Calculations with PW91 in VASP 6.6.1 were carried out for 6 crystals that contain lead, and the resulting effective electron mass and minimum direct gap are collected in the table. Geometries were taken from a previous relaxation with PBEsol. No calculation is needed for the mean atomic mass, which is fixed by the formula of each crystal.

\begin{tabular}{lrrr}
\hline
crystal & electron mass (mₑ) & minimum direct gap (eV) & mean atomic mass (u) \\
\hline
CaPbF4 (R-3m) & 0.6 & 4.9 & 54 \\
PbSO4 (Pmn2\_1) & 0.8 & 4.3 & 51 \\
SrHf2PbO6 (Amm2) & 0.8 & 3.6 & 75 \\
Cs2Pb2BrCl5 (Cmmm) & 0.3 & 2.0 & 94 \\
SrHf2PbS6 (Amm2) & 0.4 & 1.0 & 84 \\
Pb3TeSeS (P3m1) & 0.1 & 0.4 & 143 \\
\hline
\end{tabular}

Effective electron mass and mean atomic mass run roughly against each other: the crystals with a larger effective electron mass mostly have a lower mean atomic mass. A counterexample is given by SrHf2PbO6 and CaPbF4. Although SrHf2PbO6 has the larger effective electron mass (0.8 mₑ against 0.6 mₑ), a higher mean atomic mass is obtained for it (75 u against 54 u).